The table lists 12 films with (11-20) faces. For each crystal it gives the band gap, work function, mean nearest-neighbour distance and surface energy. All values were calculated with r2SCAN in VASP 6.6.1.

```
crystal          crystal structure   film  band gap (eV)  work function (eV)  mean nearest-neighbour distance (Å)  surface energy (J/m²)
NbVC(11-20)                   P3m1  6.0 Å            0.0               3.329                               2.0154                    3.3
TaNbN2(11-20)                P-6m2  7.3 Å            0.0               4.367                               2.1389                    3.3
NbN(11-20)                 WC type  5.9 Å            0.0               4.075                               2.1149                    3.1
IrRu(11-20)                   R-3m  5.4 Å            0.0               4.848                               2.5436                    3.1
TaNbCN(11-20)                 P3m1  9.0 Å            0.0               4.225                               2.1225                    3.1
ZrTiN2(11-20)                 R-3m  6.2 Å            0.0               2.792                               2.0398                    2.8
Nb2PC(11-20)              P6_3/mmc  8.2 Å            0.0               4.101                               2.2399                    2.6
ZrTi2(11-20)                 P-6m2  7.0 Å            0.0               4.248                               2.7607                    2.1
Ni2MoSi3(11-20)                R3m  5.6 Å            0.0               4.541                               2.2989                    2.0
Zr(11-20)                      hcp  4.8 Å            0.0               3.204                               3.0212                    1.8
In3Pd2(11-20)                P-3m1  6.8 Å            0.0               4.384                               2.7360                    0.9
AlBSb2(11-20)                  R3m  6.0 Å            0.0               4.112                               2.2564                    0.5
```

The mean nearest-neighbour distance mostly falls as the surface energy grows. A few crystals may break this pattern. Compare ZrTi2(11-20) with AlBSb2(11-20). The surface energy is higher for ZrTi2(11-20), at 2.1 J/m² against 0.5 J/m². The mean nearest-neighbour distance of ZrTi2(11-20), 2.7607 Å, is nevertheless larger than that of AlBSb2(11-20), 2.2564 Å. Compare also TaNbN2(11-20) with ZrTiN2(11-20). The surface energy is higher for TaNbN2(11-20), at 3.3 J/m² against 2.8 J/m². The mean nearest-neighbour distance does not follow. For TaNbN2(11-20) it is 2.1389 Å, and for ZrTiN2(11-20) it is 2.0398 Å, so it is larger for TaNbN2(11-20). The largest mean nearest-neighbour distance belongs to Zr(11-20), with 3.0212 Å. The smallest belongs to NbVC(11-20), with 2.0154 Å.